Calculated values of effective electron mass and minimum direct gap for crystals that contain silicon

Calculations with PBEsol, carried out in Quantum ESPRESSO, gave the effective electron mass and minimum direct gap of 17 crystals that contain silicon shown in the table.

| crystal | electron mass (mₑ) | minimum direct gap (eV) |
|---|---|---|
| HfSi3O8 (C2) | 0.61 | 5.2 |
| SiO2 (I4/mmm) | 0.60 | 5.4 |
| Mg4SiGeO8 (P3m1) | 0.41 | 3.9 |
| SrLi2SiO4 (P3_121) | 0.60 | 4.9 |
| SnSiO4 (C2) | 0.63 | 3.0 |
| InCuSi2O6 (C2/c) | 0.78 | 1.4 |
| TiSi2N4 (R3m) | 0.76 | 1.6 |
| ScCuSi2O6 (C2/c) | 0.78 | 2.9 |
| Ti2SiGeO8 (Imm2) | 1.17 | 1.4 |
| Y2Si2O7 (P2_1/m) | 0.48 | 5.3 |
| Mg4Zr2SiGeN8 (P1) | 0.36 | 2.9 |
| MgSiSbAs (I2_12_12_1) | 0.14 | 0.6 |
| SiSnS4 (C2) | 0.63 | 1.6 |
| ZrHfSiO6 (P2) | 0.61 | 4.9 |
| Si11Ge3 (Imm2) | 0.28 | 0.4 |
| SiSe2 (I-42d) | 0.51 | 2.3 |
| Zr3Si3N8 (Pm) | 0.90 | 1.9 |

In this set of crystals, the effective electron mass varied without any apparent dependence on the minimum direct gap. For the 3 crystals that contain magnesium, the effective electron mass averaged 0.30 mₑ. The other crystals averaged 0.67 mₑ.